A look at density, estimated Vickers hardness, elastic constant C13 and transverse speed of sound in crystals of space group I-4m2

Collected below are 15 crystals of space group I-4m2 and their density, estimated Vickers hardness, elastic constant C13 and transverse speed of sound, each value the result of a PET-MAD-S 1.6 calculation in UPET 0.3.1.

```
crystal	density (g/cm³)	estimated Vickers hardness (GPa)	C13 (GPa)	transverse speed of sound (km/s)
GaIn2Sb3	5.586	3.6	33.7	2.1
Ga2InSb3	5.549	3.8	34.4	2.1
Ga5Sb4As	5.472	4.9	37.0	2.4
AlIn2SbAs2	5.150	4.2	43.7	2.3
AlGa2SbAs2	4.891	5.7	44.7	2.8
Al2GaSbAs2	4.375	5.3	45.3	2.8
In5SbAs2P2	5.287	3.8	45.4	2.2
Al3SbAs2	3.898	5.3	45.9	3.0
AlIn2As3	5.039	4.5	47.7	2.4
AlIn2Sb2N	5.572	3.8	52.4	2.1
AlIn2P3	4.055	5.4	53.6	3.0
GaIn2As2N	5.886	5.6	60.1	2.5
AlB2As3	4.578	11.7	60.3	4.1
AlIn2As2N	5.343	5.5	62.2	2.6
Si4GeC5	3.818	25.8	124.8	6.7
```

As a rule, elastic constant C13 and estimated Vickers hardness rise together in this table. The tendency has exceptions, among them AlIn2Sb2N and AlGa2SbAs2. Although the elastic constant C13 of AlIn2Sb2N is higher, at 52.4 GPa against 44.7 GPa, its estimated Vickers hardness is lower: 3.8 GPa against 5.7 GPa. For elastic constant C13, the 9 crystals that contain antimony average 42.5 GPa, against 68.1 GPa for the others.